# Formation energy and volume per atom of crystals of three elements, calculated

Scope: 16 crystals of three elements. Quantities: formation energy and volume per atom. All were calculated with SG4 in VASP.

```
crystal,structure,formation energy (eV/atom),volume per atom (Å³)
AlCuPd2,Pmmm,-0.5723,13.5
Cu2SnS3,Imm2,-0.3194,19.5
MgGeBi2,I-42d,0.1552,33.8
AlCuSe2,Pmn2_1,-0.4815,21.4
ScCuSe2,I-42d,-0.8926,23.5
Ti4CN2,I4/mmm,-1.4040,10.8
MgGeP2,I-42d,-0.2542,21.7
NbRuGe,P-6m2,-0.4732,15.1
ZnSnTe2,R-3m,-0.2273,26.1
Ga2TeSe2,I4_1md,-0.4560,27.9
Al6Pt5Ru,C2/m,-0.9167,14.1
Sc2ZnGa,P4/mmm,-0.5393,18.1
ScHfN2,R-3m,-2.0196,11.2
V2GeC,R3m,-0.5850,11.5
Sc2GaCu,P4/mmm,-0.4634,17.6
Sc2AlGa,P4/mmm,-0.5460,18.5
```

Sorting by formation energy roughly sorts by volume per atom too. A higher formation energy mostly means a larger volume per atom. NbRuGe and ScCuSe2 go against this. NbRuGe has the higher formation energy (-0.4732 eV/atom against -0.8926 eV/atom), yet its volume per atom is smaller: 15.1 Å³ against 23.5 Å³. Mean volume per atom: 24.3 Å³ for the 3 crystals that contain selenium, 17.8 Å³ for the rest. Ga2TeSe2 (-0.4560 eV/atom) and Sc2GaCu (-0.4634 eV/atom) are close in formation energy. Their volume per atom values, 27.9 Å³ and 17.6 Å³, are well apart. The volume per atom of MgGeBi2 is the largest in the set (33.8 Å³). The volume per atom of Ti4CN2 is the smallest (10.8 Å³).